## Crystals of two elements and their calculated Fermi velocity and density of states near the Fermi level

The following table contains Fermi velocity and density of states near the Fermi level for 8 crystals of two elements. The values were calculated with Quantum ESPRESSO at the PBEsol level. The crystal structures were relaxed beforehand with r2SCAN. The mean atomic mass is not a result of the calculations but follows directly from the formula.

```
crystal  structure  mean Fermi velocity (×10⁵ m/s)  mean atomic mass (u)  DOS within 0.2 eV of the Fermi level (states/eV per atom)
Al3Cu         C2/m                          11.031                  36.1                                                      0.348
ZrSi2       I4/mmm                           4.659                  49.1                                                      0.784
NbCu          R-3m                           5.309                  78.2                                                      0.869
ZnAg     CsCl type                          14.077                  86.6                                                      0.244
LaPd          Cmcm                           4.945                 122.7                                                      0.758
WMo      CsCl type                           6.267                 139.9                                                      0.525
WMo           Cmmm                           7.664                 139.9                                                      0.545
LaPt          Cmcm                           5.468                 167.0                                                      0.733
```

Where the density of states near the Fermi level is higher, the Fermi velocity is, as a rule, lower. This tendency is not followed by NbCu and ZrSi2. Although NbCu has the higher density of states near the Fermi level (0.869 states/eV per atom against 0.784 states/eV per atom), its Fermi velocity is higher (5.309 ×10⁵ m/s against 4.659 ×10⁵ m/s). Of all entries, the density of states near the Fermi level is highest for NbCu (0.869 states/eV per atom) and lowest for ZnAg (0.244 states/eV per atom).